**Crystals of space group Cmmm: density, band gap and mean nearest-neighbour distance**

Below are the density, band gap and mean nearest-neighbour distance for 8 crystals of space group Cmmm. I computed every value with rev-vdW-DF2 in CP2K 2026.2.

```
crystal      density (g/cm³)  band gap (eV)  mean nearest-neighbour distance (Å)
W3N8                   8.305            0.0                                1.955
GaCuCl4                3.599            0.0                                2.420
TaMo                  13.759            0.0                                2.749
CaBrCl                 2.807            4.7                                2.782
K2Ca2BrCl5             2.187            4.3                                2.837
Rb2Ca2BrCl5            2.662            4.5                                2.894
TeSe3                  5.955            0.0                                2.922
Cs2Ca2BrCl5            3.091            5.0                                2.935
```

Down the group (K2Ca2BrCl5 4.3 eV, Rb2Ca2BrCl5 4.5 eV, Cs2Ca2BrCl5 5.0 eV) the band gap climbs steadily, with no step going the other way. Crystals with a higher density mostly have a smaller band gap, though not in every case. One exception is Cs2Ca2BrCl5: its density is higher than that of K2Ca2BrCl5 (3.091 g/cm³ against 2.187 g/cm³), yet its band gap is larger (5.0 eV against 4.3 eV). I split the table: the 4 crystals that contain calcium average 4.6 eV in band gap, the remaining ones 0.0 eV.